**Calculated effective hole mass and band gap across crystals that contain scandium**

Using LDA in SIESTA 5.4.2, we calculated the effective hole mass and band gap of 9 crystals that contain scandium, and the results are listed below. Before these calculations, the crystal structures were relaxed with PBEsol. The mean atomic mass is not a calculated result. It follows directly from the formula.

```json
[
  {"crystal": "ScInSi2O7", "structure": "C2", "hole mass (mₑ)": 2.4, "band gap (eV)": 3.486, "mean atomic mass (u)": 30},
  {"crystal": "Sc2TaNbO8", "structure": "Pnc2", "hole mass (mₑ)": 1.9, "band gap (eV)": 2.835, "mean atomic mass (u)": 41},
  {"crystal": "Y2Sc2GaInN6", "structure": "C2", "hole mass (mₑ)": 0.9, "band gap (eV)": 1.006, "mean atomic mass (u)": 45},
  {"crystal": "Sc2AlInN4", "structure": "R-3m", "hole mass (mₑ)": 0.6, "band gap (eV)": 1.262, "mean atomic mass (u)": 36},
  {"crystal": "ScTaSn2O6", "structure": "Pmm2", "hole mass (mₑ)": 0.5, "band gap (eV)": 1.951, "mean atomic mass (u)": 56},
  {"crystal": "Sc4InN5", "structure": "C2/m", "hole mass (mₑ)": 0.5, "band gap (eV)": 0.629, "mean atomic mass (u)": 36},
  {"crystal": "Sc2AlN3", "structure": "R3", "hole mass (mₑ)": 0.5, "band gap (eV)": 1.251, "mean atomic mass (u)": 26},
  {"crystal": "Sc4AlGaN6", "structure": "C2/m", "hole mass (mₑ)": 0.4, "band gap (eV)": 0.573, "mean atomic mass (u)": 30},
  {"crystal": "Sc2InN3", "structure": "P-3m1", "hole mass (mₑ)": 0.4, "band gap (eV)": 0.920, "mean atomic mass (u)": 41}
]
```

A mean effective hole mass of 1.6 mₑ applies to the 3 crystals that contain oxygen, against 0.6 mₑ for all other entries. There is a general tendency for the effective hole mass to be larger in crystals whose band gap is larger. Exceptions exist. For ScTaSn2O6, the band gap is 1.951 eV and the effective hole mass 0.5 mₑ, for Y2Sc2GaInN6 they are 1.006 eV and 0.9 mₑ, so the band gap of ScTaSn2O6 is larger while its effective hole mass is smaller.